Shortest interatomic distance and density in crystals of two elements

None of the numbers in this table were measured. They are the shortest interatomic distance and density of 13 crystals of two elements, computed with PBE+D3(BJ) in the unnamed plane-wave code.

```
crystal	shortest distance (Å)	density (g/cm³)
SnSe2 (CdI2 type)	2.73	5.99
ZrS2 (CdI2 type)	2.56	3.94
GeI2 (CdI2 type)	3.00	5.15
SnS2 (P6_3mc)	2.58	4.47
MoS2 (2H-MoS2 type)	2.40	5.12
InSe (P-6m2)	2.66	5.49
MgI2 (CdI2 type)	2.91	4.59
InBi (P4/nmm)	3.15	9.13
Sb2Te3 (tetradymite)	3.00	6.61
AgI (P6_3mc)	2.88	6.27
AgI (rock salt)	3.02	7.11
GeS2 (2H-MoS2 type)	2.50	4.20
MnF2 (CdI2 type)	2.15	3.76
```

The highest density belongs to InBi (9.13 g/cm³), while MnF2 has the lowest (3.76 g/cm³). As a rule of thumb, the shortest interatomic distance follows the density here. A crystal whose density is higher mostly has a shortest interatomic distance that is larger.

One exception is InSe. Its density of 5.49 g/cm³ is higher than the 4.59 g/cm³ of MgI2, but its shortest interatomic distance, at 2.66 Å, is smaller than that of MgI2, at 2.91 Å. The 4 crystals that contain sulfur have a mean density of 4.43 g/cm³, while the rest average 6.01 g/cm³.